### Calculated density, lattice parameter a and density of states near the Fermi level of crystals of space group P4mm that contain platinum

Below are calculated values of density, lattice parameter a and density of states near the Fermi level for 8 crystals of space group P4mm that contain platinum. The calculations used PBEsol in SIESTA. The mean atomic mass is not a calculated result. It follows from the formula.

| crystal | density (g/cm³) | mean atomic mass (u) | a (Å) | DOS within 0.2 eV of the Fermi level (states/eV per atom) |
|---|---|---|---|---|
| NiPtSi2 | 9.9 | 77.49 | 3.26 | 0.26 |
| AlAg2Pt2As | 11.6 | 117.97 | 3.99 | 0.55 |
| MnFeCoPt | 12.0 | 91.20 | 2.83 | 0.72 |
| Fe2Co3Pt3 | 14.4 | 109.22 | 3.73 | 0.80 |
| Co3Cu3Pt2 | 13.0 | 94.70 | 3.65 | 0.87 |
| TiAlCoPt | 10.0 | 82.22 | 3.08 | 0.91 |
| MnCoPtRu | 13.3 | 102.51 | 2.67 | 1.14 |
| NiPtRu2 | 14.5 | 113.98 | 2.67 | 1.19 |

The density of states near the Fermi level tends to fall as the lattice parameter a rises. Some crystals do not follow this. Fe2Co3Pt3 has a larger lattice parameter a than NiPtSi2, at 3.73 Å against 3.26 Å. Yet its density of states near the Fermi level is higher, at 0.80 states/eV per atom against 0.26 states/eV per atom.